Calculations with PBE in VASP 6.6.1 supplied the volume per atom and density shown for the 11 crystals that contain hydrogen in this table. The column of mean atomic masses is derived from the formulas and is independent of the calculations.

| crystal | structure | volume per atom (Å³) | density (g/cm³) | mean atomic mass (u) |
|---|---|---|---|---|
| PbBiH3 | cubic perovskite | 16.42 | 8.5 | 84 |
| Ta2H3 | P-3m1 | 8.72 | 13.9 | 73 |
| Ta2H5 | I4/mmm | 9.71 | 9.0 | 52 |
| TlH4 | P1 | 12.59 | 5.5 | 42 |
| Nb2H3 | P4/mmm | 10.88 | 5.8 | 38 |
| NaAs3H4 | R-3m | 14.12 | 3.7 | 31 |
| HfH6 | Pm-3m | 5.30 | 8.3 | 26 |
| LiReH6 | P4/mmm | 7.31 | 5.7 | 25 |
| Al3H | Pm | 15.50 | 2.2 | 20 |
| MoH6 | Fm-3m | 5.21 | 4.6 | 15 |
| NaH | P4/nmm | 14.11 | 1.4 | 12 |

On the whole, the density follows the mean atomic mass. Where the mean atomic mass is higher, the density is usually higher too. Not every pair follows it, however. For TlH4 the mean atomic mass is 42 u and for HfH6 it is 26 u, so TlH4 has the higher mean atomic mass, but its density of 5.5 g/cm³ is lower than the 8.3 g/cm³ found for HfH6. The atoms of TlH4 are heavier than those of HfH6, yet TlH4 is less dense. The explanation is the volume per atom, which is 12.59 Å³ for TlH4 and only 5.30 Å³ for HfH6.